Table of maximum shift of a host atom, defect formation energy and outward shift of the neighbours for point defects in crystals that contain silicon

With PET-OMat-S in UPET, we calculate the maximum shift of a host atom, defect formation energy and outward shift of the neighbours of 9 point defects in crystals that contain silicon and list them below.

```
crystal   crystal structure                                       defect  max. shift of a host atom (Å)  defect formation energy (eV)  mean outward shift of neighbours (Å)
SiGe2Pb                P3m1  Pb vacancy (next to 4 Ge), cell of 31 atoms                          0.841                           0.7                                −0.638
SiGe13                  R3m  Ge vacancy (site 2 of 13), cell of 41 atoms                          0.397                           2.4                                −0.308
SiGeO4                 Cmmm          Si-on-Ge antisite, cell of 24 atoms                          0.088                          −2.9                                −0.068
SiO2               P4_2/mnm                  O vacancy, cell of 23 atoms                          0.090                           2.5                                −0.062
Co4Si3Ge                 R3                 Ge vacancy, cell of 31 atoms                          0.118                           1.3                                −0.051
FeSiAs         half-Heusler          As-on-Si antisite, cell of 24 atoms                          0.045                           0.4                                 0.017
MgSiN2               Pna2_1    N vacancy (site 1 of 2), cell of 31 atoms                          0.055                           4.5                                 0.046
Si4GeC3               P-43m                  C vacancy, cell of 31 atoms                          0.442                          −0.6                                 0.080
Ba5Si3               P4/ncc  Si vacancy (next to 9 Ba), cell of 31 atoms                          0.180                           1.2                                 0.116
```

Knowing the maximum shift of a host atom of a crystal in this table tells us little about its outward shift of the neighbours. Splitting the table, we find a mean outward shift of the neighbours of −0.197 Å among the 5 crystals that contain germanium and 0.029 Å among the remaining ones. The outward shift of the neighbours is largest for the Si vacancy in Ba5Si3 and smallest for the Pb vacancy in SiGe2Pb: 0.116 Å against −0.638 Å. We treat the defects as neutral and take the pure elements as the source and sink of exchanged atoms.